**A table of bulk modulus, Debye temperature, volume per atom and density for crystals that contain titanium**

This table covers 12 crystals that contain titanium. The bulk modulus, Debye temperature, volume per atom and density shown for each were computed with PET-OMat-S, and the runs were done in UPET 0.3.1.

| crystal | bulk modulus (GPa) | elastic Debye temperature (K) | volume per atom (Å³) | density (g/cm³) |
|---|---|---|---|---|
| Ti2VCN2 (I4mm) | 269.76 | 879.3 | 9.513 | 5.4 |
| HfTi2TaN4 (P2/m) | 269.38 | 554.4 | 10.454 | 10.2 |
| HfTi2N3 (C2/m) | 253.38 | 625.5 | 10.380 | 8.4 |
| TiTa4NbC4 (C2/m) | 244.68 | 474.9 | 12.749 | 11.9 |
| TiTaW2 (Cmm2) | 201.66 | 255.4 | 16.787 | 14.8 |
| TiCo3 (Cu3Au type) | 176.92 | 460.5 | 11.410 | 8.2 |
| Sr2TiNbO6 (P4/mmm) | 167.80 | 586.4 | 13.022 | 5.3 |
| TiWO5 (Pmm2) | 157.22 | 493.9 | 13.593 | 5.4 |
| TiTaSi3Ge (C2) | 152.43 | 518.6 | 14.894 | 7.2 |
| TiAl2Co (P4/mmm) | 130.75 | 568.1 | 13.877 | 4.8 |
| YTiGa (P4/nmm) | 69.63 | 297.9 | 21.768 | 5.3 |
| SrTiCuH6 (F-43m) | 54.71 | 383.9 | 11.736 | 3.2 |

On the whole, a higher density goes with a higher bulk modulus, but not in every case. One exception is TiTaW2, with a density of 14.8 g/cm³ and a bulk modulus of 201.66 GPa, compared with Ti2VCN2, with a density of 5.4 g/cm³ and a bulk modulus of 269.76 GPa. Its density is higher, but its bulk modulus is lower. TiTaSi3Ge and Sr2TiNbO6 also go against the tendency. The density of TiTaSi3Ge is higher (7.2 g/cm³ against 5.3 g/cm³), but its bulk modulus (152.43 GPa) is lower than that of Sr2TiNbO6 (167.80 GPa). Of all the crystals listed, Ti2VCN2 has the highest bulk modulus (269.76 GPa) and SrTiCuH6 the lowest (54.71 GPa). Averaged over the 3 crystals that contain nitrogen, the bulk modulus is 264.17 GPa. For the rest of the table it is 150.64 GPa.